Computed maximum shift of a host atom, density of states near the Fermi level and defect formation energy for carbon vacancies

Here are 10 carbon vacancies. We calculated their maximum shift of a host atom, density of states near the Fermi level and defect formation energy with PBE, using VASP.

```
crystal  crystal structure                                               defect  max. shift of a host atom (Å)  DOS within 0.4 eV of the Fermi level (states/eV per atom)  defect formation energy (eV)
LiBC5                 Amm2            C vacancy (site 3 of 3), cell of 27 atoms                           0.17                                                      0.114                          5.54
Si7C                 P-43m                          C vacancy, cell of 31 atoms                           0.13                                                      0.252                          3.26
Nb2WCN2               P3m1                          C vacancy, cell of 23 atoms                           0.03                                                      0.363                          3.11
Zr2CS             P6_3/mmc                          C vacancy, cell of 31 atoms                           0.08                                                      0.343                          3.06
Sc3AlC               Pm-3m                          C vacancy, cell of 39 atoms                           0.05                                                      0.373                          1.75
TaNbCN                 R3m                          C vacancy, cell of 27 atoms                           0.06                                                      0.356                          1.04
ZrTa2C3              P-3m1  C vacancy (next to 3 Ta and 3 Zr), cell of 23 atoms                           0.08                                                      0.316                          1.04
TaSiC2              P6_3mc  C vacancy (next to 1 Si and 3 Ta), cell of 31 atoms                           0.18                                                      0.353                          1.00
Ti2CN                 R-3m                          C vacancy, cell of 27 atoms                           0.11                                                      0.330                          0.80
Ta3NbC4               R-3m  C vacancy (next to 3 Nb and 3 Ta), cell of 31 atoms                           0.06                                                      0.349                          0.43
```

Which crystal has the largest maximum shift of a host atom? That's the C vacancy in TaSiC2, at 0.18 Å. The smallest belongs to the C vacancy in Nb2WCN2, at 0.03 Å. Now compare the maximum shift of a host atom with the density of states near the Fermi level. A larger maximum shift of a host atom mostly comes with a lower density of states near the Fermi level. But look at the C vacancy in TaSiC2 and the C vacancy in ZrTa2C3. The C vacancy in TaSiC2 has the larger maximum shift of a host atom, 0.18 Å against 0.08 Å. Yet its density of states near the Fermi level is higher: 0.353 states/eV per atom against 0.316 states/eV per atom. Average the maximum shift of a host atom over the 3 crystals that contain niobium. You get 0.05 Å. Over the rest, 0.11 Å.